Mean nearest-neighbour distance, minimum direct gap and density of crystals that contain aluminium

The table below has 12 crystals that contain aluminium in it. The columns are mean nearest-neighbour distance, minimum direct gap and density. None of it is measured. It all comes from PBE runs in VASP.

| crystal | mean nearest-neighbour distance (Å) | minimum direct gap (eV) | density (g/cm³) |
|---|---|---|---|
| Al3Ga2Sb5 (I-4m2) | 2.6954 | 0.48 | 4.6 |
| Al5Sb4P (R3m) | 2.5978 | 0.22 | 3.8 |
| Al4GaAs5 (Imm2) | 2.4822 | 1.36 | 3.9 |
| Al6As3P2N (P31m) | 2.2147 | 0.70 | 3.2 |
| InAlN2 (C2/m) | 2.1021 | 1.42 | 6.4 |
| ScAlGa2N4 (P4mm) | 2.0608 | 0.89 | 5.6 |
| AlGa3InN5 (Imm2) | 1.9769 | 1.16 | 5.7 |
| SrLiAlF6 (P-31c) | 1.9273 | 7.35 | 3.3 |
| VAlO4 (I-4m2) | 1.8823 | 0.77 | 3.8 |
| KAlMo2O8 (P-3m1) | 1.8787 | 3.89 | 3.2 |
| AlCuSi2N4 (I-4) | 1.8155 | 2.67 | 4.2 |
| AlB5N6 (P3m1) | 1.5821 | 4.61 | 3.4 |

Put the minimum direct gap next to the mean nearest-neighbour distance. Mostly, when one goes up, the other goes down. Here's an exception. The minimum direct gap of InAlN2, 1.42 eV, is larger than the 0.77 eV of VAlO4. Even so, the mean nearest-neighbour distance of InAlN2 is larger: 2.1021 Å, where VAlO4 has 1.8823 Å. Another exception is SrLiAlF6 and AlCuSi2N4. Of the two, SrLiAlF6 has the larger minimum direct gap, 7.35 eV to 2.67 eV. Yet the mean nearest-neighbour distance of SrLiAlF6 is larger, 1.9273 Å to 1.8155 Å. The minimum direct gap runs from 0.22 eV for Al5Sb4P up to 7.35 eV for SrLiAlF6.

Keep this in mind: some of these crystals exist only on paper. Calculations of this kind do not show which ones can be made.